Computed density and mean nearest-neighbour distance for a set of crystals of four elements

The density and mean nearest-neighbour distance given below for 12 crystals of four elements were obtained from Stillinger-Weber calculations performed with LAMMPS 22 Jul 2025. We note that the mean atomic mass follows from the composition and was not computed.

| crystal | structure | mean atomic mass (u) | density (g/cm³) | mean nearest-neighbour distance (Å) |
|---|---|---|---|---|
| Zn2Cd2Te3Se | R3m | 102 | 5.7 | 2.6406 |
| Zn4CdSe4S | Imm2 | 72 | 5.2 | 2.4330 |
| ZnCd2Te2Se | Imm2 | 104 | 5.8 | 2.6523 |
| Zn3CdTeSe3 | Cm | 84 | 5.5 | 2.5165 |
| ZnCdHgTe3 | P1 | 127 | 6.6 | 2.6997 |
| Zn2Cd4SeS5 | P3m1 | 68 | 4.8 | 2.4447 |
| Zn3CdHgSe5 | Imm2 | 90 | 6.1 | 2.4987 |
| Zn3CdTe3Se | R3m | 96 | 5.7 | 2.5701 |
| Cd3Hg2SeS4 | R3m | 95 | 6.2 | 2.5386 |
| Cd4Hg2Se5S | Cm | 106 | 6.5 | 2.5944 |
| CdHgTeSe | P222_1 | 130 | 7.0 | 2.6808 |
| Zn3Hg2Te4Se | Imm2 | 119 | 6.7 | 2.6431 |

The mean nearest-neighbour distance ranges from 2.4330 Å for Zn4CdSe4S to 2.6997 Å for ZnCdHgTe3. The mean nearest-neighbour distance and the mean atomic mass are positively correlated in this set, in that a larger mean nearest-neighbour distance usually goes together with a higher mean atomic mass. The trend does not hold for Zn2Cd2Te3Se and Cd4Hg2Se5S. The mean nearest-neighbour distance is larger for Zn2Cd2Te3Se (2.6406 Å) than for Cd4Hg2Se5S (2.5944 Å), but the mean atomic mass of Zn2Cd2Te3Se, 102 u, is lower than the 106 u of Cd4Hg2Se5S.